### Calculated defect formation energy and outward shift of the neighbours of nitrogen vacancies

Consider the 19 nitrogen vacancies in the table below, whose defect formation energy and outward shift of the neighbours have been obtained from PBEsol calculations run in the unnamed plane-wave code.

\begin{tabular}{lrrrr}
\hline
crystal & crystal structure & defect & defect formation energy (eV) & mean outward shift of neighbours (Å) \\
\hline
TiTa2Nb2N5 & I4/mmm & N vacancy (next to 1 Nb, 4 Ta and 1 Ti), cell of 49 atoms & 1.14 & -0.109 \\
SiGe5N8 & Pm & N vacancy (site 4 of 8), cell of 27 atoms & 2.72 & -0.105 \\
Si5GeN8 & Pm & N vacancy (site 2 of 8), cell of 27 atoms & 4.42 & -0.103 \\
Ga6PN5 & Cm & N vacancy (site 2 of 5), cell of 23 atoms & 2.78 & -0.101 \\
Si2Ge3SnN8 & Pm & N vacancy (site 4 of 8), cell of 27 atoms & 3.86 & -0.092 \\
Si2N2O & Cmc2\_1 & N vacancy, cell of 29 atoms & 5.61 & -0.087 \\
Ge3Sn3N8 & C2 & N vacancy (site 3 of 4), cell of 27 atoms & 1.79 & -0.086 \\
Si3Ge3N8 & Cc & N vacancy (site 1 of 8), cell of 27 atoms & 3.53 & -0.079 \\
Ga3AlN4 & P3m1 & N vacancy (site 3 of 4), cell of 31 atoms & 3.57 & -0.070 \\
ZrSi3Ge2N8 & Pm & N vacancy (site 8 of 8), cell of 41 atoms & 2.88 & -0.066 \\
Al2In2P3N & P3m1 & N vacancy, cell of 31 atoms & 0.66 & -0.044 \\
Li2PNO2 & Cmc2\_1 & N vacancy, cell of 47 atoms & 4.14 & -0.024 \\
WMoN2 & Pmc2\_1 & N vacancy (next to 2 Mo and 4 W), cell of 31 atoms & 1.89 & -0.003 \\
ScAlIn3N5 & R3m & N vacancy (site 1 of 5), cell of 29 atoms & 4.23 & 0.020 \\
MoN & P6\_3mc & N vacancy (site 1 of 2), cell of 31 atoms & 1.91 & 0.037 \\
YAl6GaIn4N12 & P1 & N vacancy (site 8 of 12), cell of 23 atoms & 4.63 & 0.048 \\
Y3ScAl4In4N12 & P3m1 & N vacancy (site 1 of 6), cell of 23 atoms & 3.84 & 0.052 \\
Zr5C3N2 & R-3m & N vacancy, cell of 39 atoms & 3.29 & 0.052 \\
HfTi2NbN4 & C2/m & N vacancy (next to 2 Hf, 1 Nb and 3 Ti), cell of 31 atoms & 2.84 & 0.066 \\
\hline
\end{tabular}

The outward shift of the neighbours ranges from -0.109 Å for the N vacancy in TiTa2Nb2N5 up to 0.066 Å for the N vacancy in HfTi2NbN4. The outward shift of the neighbours does not follow the defect formation energy in any obvious way here. The crystals the N vacancy in ZrSi3Ge2N8 and the N vacancy in HfTi2NbN4 have nearly the same defect formation energy, 2.88 eV and 2.84 eV, yet their outward shift of the neighbours differs clearly: -0.066 Å against 0.066 Å. The 6 crystals that contain silicon have a mean outward shift of the neighbours of -0.089 Å, while the others average -0.012 Å.

We treat the defects as neutral and take their energies for atoms exchanged with the pure elements.